Below are calculated values of band gaps for 16 crystals that contain zinc. The calculations used revPBE in GPAW. All calculations start from structures that had been relaxed with PBEsol. The mean atomic mass needs no calculation. The formula fixes it.

```json
[
  {"crystal": "YZnPt", "structure": "I4mm", "band gap (eV)": 0.00, "mean atomic mass (u)": 116.46},
  {"crystal": "Zn2HgTe2Se", "structure": "P3m1", "band gap (eV)": 0.00, "mean atomic mass (u)": 110.92},
  {"crystal": "MgZn2Te3", "structure": "P3m1", "band gap (eV)": 1.54, "mean atomic mass (u)": 89.64},
  {"crystal": "ZnHgS2", "structure": "P3m1", "band gap (eV)": 0.66, "mean atomic mass (u)": 82.52},
  {"crystal": "Zn3Te2S", "structure": "C222", "band gap (eV)": 1.24, "mean atomic mass (u)": 80.57},
  {"crystal": "MgZn2Se3", "structure": "P3m1", "band gap (eV)": 1.68, "mean atomic mass (u)": 65.33},
  {"crystal": "Zn4CdTeS4", "structure": "Cm", "band gap (eV)": 0.31, "mean atomic mass (u)": 62.98},
  {"crystal": "Zn4SeS3", "structure": "P3m1", "band gap (eV)": 1.79, "mean atomic mass (u)": 54.58},
  {"crystal": "MgZn2CdS4", "structure": "P3m1", "band gap (eV)": 1.83, "mean atomic mass (u)": 49.46},
  {"crystal": "Mn2ZnS4", "structure": "spinel", "band gap (eV)": 0.00, "mean atomic mass (u)": 43.36},
  {"crystal": "MgZn2S3", "structure": "P3m1", "band gap (eV)": 2.48, "mean atomic mass (u)": 41.87},
  {"crystal": "ZrZnO3", "structure": "R3c", "band gap (eV)": 3.88, "mean atomic mass (u)": 40.92},
  {"crystal": "MgZn2O3", "structure": "P3m1", "band gap (eV)": 1.23, "mean atomic mass (u)": 33.84},
  {"crystal": "VZn2AsO7", "structure": "C2/m", "band gap (eV)": 2.47, "mean atomic mass (u)": 33.51},
  {"crystal": "Ca3ZnF8", "structure": "Cmmm", "band gap (eV)": 5.86, "mean atomic mass (u)": 28.13},
  {"crystal": "Mg3ZnO4", "structure": "P4/mmm", "band gap (eV)": 2.72, "mean atomic mass (u)": 25.29}
]
```

Crystals with a larger band gap mostly have a lower mean atomic mass. The tendency has exceptions. Compare MgZn2Te3 with Mn2ZnS4. The band gap of MgZn2Te3 is larger, at 1.54 eV versus 0.00 eV. Its mean atomic mass, at 89.64 u versus 43.36 u, is higher all the same. Along MgZn2O3 1.23 eV, MgZn2S3 2.48 eV, MgZn2Se3 1.68 eV, MgZn2Te3 1.54 eV, only one element changes, each time to the next one down its group. The band gap goes up at some steps and down at others. Zn3Te2S and MgZn2O3 are close in band gap: 1.24 eV and 1.23 eV. In mean atomic mass they are far apart: 80.57 u and 33.84 u.

As a rule, revPBE underestimates band gaps compared with measurement.